### Exercise: comparing Poisson's ratio, longitudinal speed of sound, maximum zone-centre phonon frequency without LO shift and transverse speed of sound across crystals of space group Pnma

Let us work through a set of 13 crystals of space group Pnma. Their Poisson's ratio, longitudinal speed of sound, maximum zone-centre phonon frequency without LO shift and transverse speed of sound were calculated with VASP at the PBEsol level and are listed below.

```json
[
  {"crystal": "TiNiSi", "Poisson's ratio": 0.250, "longitudinal speed of sound (km/s)": 7.596, "max. phonon at Γ, no LO shift (cm⁻¹)": 436.10, "transverse speed of sound (km/s)": 4.4},
  {"crystal": "MgGeO3", "Poisson's ratio": 0.255, "longitudinal speed of sound (km/s)": 8.212, "max. phonon at Γ, no LO shift (cm⁻¹)": 728.04, "transverse speed of sound (km/s)": 4.7},
  {"crystal": "AlInTe2", "Poisson's ratio": 0.260, "longitudinal speed of sound (km/s)": 2.558, "max. phonon at Γ, no LO shift (cm⁻¹)": 345.21, "transverse speed of sound (km/s)": 1.5},
  {"crystal": "SrZrO3", "Poisson's ratio": 0.270, "longitudinal speed of sound (km/s)": 7.092, "max. phonon at Γ, no LO shift (cm⁻¹)": 777.49, "transverse speed of sound (km/s)": 4.0},
  {"crystal": "TiPtSi", "Poisson's ratio": 0.282, "longitudinal speed of sound (km/s)": 5.790, "max. phonon at Γ, no LO shift (cm⁻¹)": 451.72, "transverse speed of sound (km/s)": 3.2},
  {"crystal": "NiSi", "Poisson's ratio": 0.302, "longitudinal speed of sound (km/s)": 6.983, "max. phonon at Γ, no LO shift (cm⁻¹)": 409.96, "transverse speed of sound (km/s)": 3.7},
  {"crystal": "LiZnF3", "Poisson's ratio": 0.318, "longitudinal speed of sound (km/s)": 5.504, "max. phonon at Γ, no LO shift (cm⁻¹)": 500.07, "transverse speed of sound (km/s)": 2.8},
  {"crystal": "NbPtSi", "Poisson's ratio": 0.324, "longitudinal speed of sound (km/s)": 5.555, "max. phonon at Γ, no LO shift (cm⁻¹)": 429.97, "transverse speed of sound (km/s)": 2.8},
  {"crystal": "PtSi", "Poisson's ratio": 0.325, "longitudinal speed of sound (km/s)": 4.921, "max. phonon at Γ, no LO shift (cm⁻¹)": 405.28, "transverse speed of sound (km/s)": 2.5},
  {"crystal": "CuAsS", "Poisson's ratio": 0.325, "longitudinal speed of sound (km/s)": 4.926, "max. phonon at Γ, no LO shift (cm⁻¹)": 365.98, "transverse speed of sound (km/s)": 2.5},
  {"crystal": "PdSi", "Poisson's ratio": 0.327, "longitudinal speed of sound (km/s)": 5.836, "max. phonon at Γ, no LO shift (cm⁻¹)": 387.21, "transverse speed of sound (km/s)": 3.0},
  {"crystal": "AlPt", "Poisson's ratio": 0.333, "longitudinal speed of sound (km/s)": 4.465, "max. phonon at Γ, no LO shift (cm⁻¹)": 329.65, "transverse speed of sound (km/s)": 2.2},
  {"crystal": "TiCu", "Poisson's ratio": 0.345, "longitudinal speed of sound (km/s)": 5.443, "max. phonon at Γ, no LO shift (cm⁻¹)": 281.81, "transverse speed of sound (km/s)": 2.7}
]
```

Reading down the longitudinal speed of sound column, MgGeO3 has the highest value at 8.212 km/s, and AlInTe2 has the lowest at 2.558 km/s. Now compare transverse speed of sound with longitudinal speed of sound. On the whole, the crystals with a higher transverse speed of sound are also the ones whose longitudinal speed of sound is higher.

An exception appears with TiPtSi and PdSi. Although TiPtSi has the higher transverse speed of sound (3.2 km/s against 3.0 km/s), its longitudinal speed of sound of 5.790 km/s is lower than the 5.836 km/s of PdSi. Now follow one element down its group in the periodic table: NiSi 6.983 km/s, PdSi 5.836 km/s, PtSi 4.921 km/s. The longitudinal speed of sound falls at each step.